# Volume per atom, minimum direct gap and effective hole mass for a set of crystals that contain strontium

This section reports volume per atom, minimum direct gap and effective hole mass of 7 crystals that contain strontium, computed with PBE in VASP 6.6.1.

```
crystal	volume per atom (Å³)	minimum direct gap (eV)	hole mass (mₑ)
Sr3AlAs3 (Cmce)	29.3	1.0	0.47
SrSc2Si2 (P4mm)	31.8	0.7	0.84
SrSc2ZrO6 (R32)	13.0	3.1	0.88
BaSr2P2O8 (R-3m)	13.9	5.5	2.06
SrCaWMoO8 (I-4)	14.4	3.7	2.53
K5Sr2P3 (Fmmm)	34.4	0.4	0.63
SrSe (rock salt)	31.3	2.8	0.43
```

BaSr2P2O8 has the largest minimum direct gap in this set (5.5 eV). The smallest value is that of K5Sr2P3 (0.4 eV). There is a tendency for the minimum direct gap to be smaller in crystals whose volume per atom is larger, with some exceptions. A counterexample is BaSr2P2O8 against SrSc2ZrO6: its volume per atom is larger (13.9 Å³ against 13.0 Å³), but its minimum direct gap of 5.5 eV is larger than the 3.1 eV of SrSc2ZrO6. Splitting the table by whether the crystals contain oxygen gives mean minimum direct gaps of 4.1 eV for those 3 crystals and 1.2 eV for the others. The volume per atom of SrSc2Si2 (31.8 Å³) is close to that of SrSe (31.3 Å³), while their minimum direct gaps differ markedly: 0.7 eV against 2.8 eV.